**Calculated band gaps for crystals that contain lutetium**

Calculations with LDA in GPAW gave the band gaps listed here. The table holds 14 crystals that contain lutetium. These calculations start from structures relaxed with PBE. The mean atomic mass is not a calculated result. It follows from the formula.

```
crystal	structure	band gap (eV)	mean atomic mass (u)
LuYAl2O6	P-3m1	3.376	41.38
LuYO3	P6_3/mmc	3.026	62.37
LuNbSi2O8	I-4m2	2.641	37.67
La2LuAlO6	P3m1	2.434	57.58
CsRbLu2Se4	P1	1.742	110.53
LaLuTl2S4	C2/m	1.552	106.36
SrLuCuS3	Cmcm	1.218	70.39
LaLu2BiO6	P-3m1	1.177	79.38
LuPd2	I4/mmm	0.000	129.27
Lu3ZrS4	Pm-3m	0.000	93.05
LuAu2	I4/mmm	0.000	189.64
LuH2Cl	P6/mmm	0.000	53.11
LuPb2	I4/mmm	0.000	196.46
LuAg2	I4/mmm	0.000	130.24
```

Group the crystals. 5 of them contain oxygen, with a mean band gap of 2.531 eV. The others give a mean of 0.501 eV. Crystals with a higher mean atomic mass mostly have a smaller band gap. Compare CsRbLu2Se4 with LuH2Cl. CsRbLu2Se4 has the higher mean atomic mass: 110.53 u against 53.11 u. Its band gap is larger, though: 1.742 eV against 0.000 eV.